We list 14 crystals of two elements in the table below. Each row shows the Fermi velocity, volume per atom and density of one crystal. These values were computed with PBE in Quantum ESPRESSO 7.5.

\begin{tabular}{lrrrr}
\hline
crystal & structure & mean Fermi velocity (×10⁵ m/s) & volume per atom (Å³) & density (g/cm³) \\
\hline
MoB2 & P6/mmm & 6.407 & 8.8 & 7.4 \\
PdC & rock salt & 5.855 & 10.9 & 9.0 \\
Pt2O & CdI2 type & 2.960 & 13.6 & 16.5 \\
RhRu2 & CdI2 type & 5.192 & 13.9 & 12.1 \\
NiSi & P6\_3/mmc & 6.805 & 15.5 & 4.6 \\
Ga2Cu & antifluorite & 12.144 & 16.7 & 6.7 \\
AlP & WC type & 11.300 & 16.8 & 2.9 \\
CuS & P4\_2/mmc & 6.099 & 18.3 & 4.3 \\
HfPt & CsCl type & 6.335 & 18.5 & 16.8 \\
WAs2 & I4/mmm & 4.776 & 18.9 & 9.8 \\
TlSe & CsCl type & 5.026 & 26.4 & 8.9 \\
LaIn3 & Cu3Au type & 5.900 & 27.6 & 7.3 \\
InSn & P3m1 & 9.204 & 27.9 & 6.9 \\
YTe & rock salt & 7.959 & 29.3 & 6.1 \\
\hline
\end{tabular}

The table shows a tendency. The Fermi velocity mostly falls as the density grows. HfPt and TlSe go against this tendency. The density of HfPt is higher, at 16.8 g/cm³ against 8.9 g/cm³. Yet its Fermi velocity is higher, at 6.335 ×10⁵ m/s against 5.026 ×10⁵ m/s.

The tendency also fails for InSn and CuS. Here InSn has a higher density (6.9 g/cm³ versus 4.3 g/cm³). Its Fermi velocity, however, is higher (9.204 ×10⁵ m/s versus 6.099 ×10⁵ m/s). The Fermi velocity ranges from 2.960 ×10⁵ m/s for Pt2O to 12.144 ×10⁵ m/s for Ga2Cu.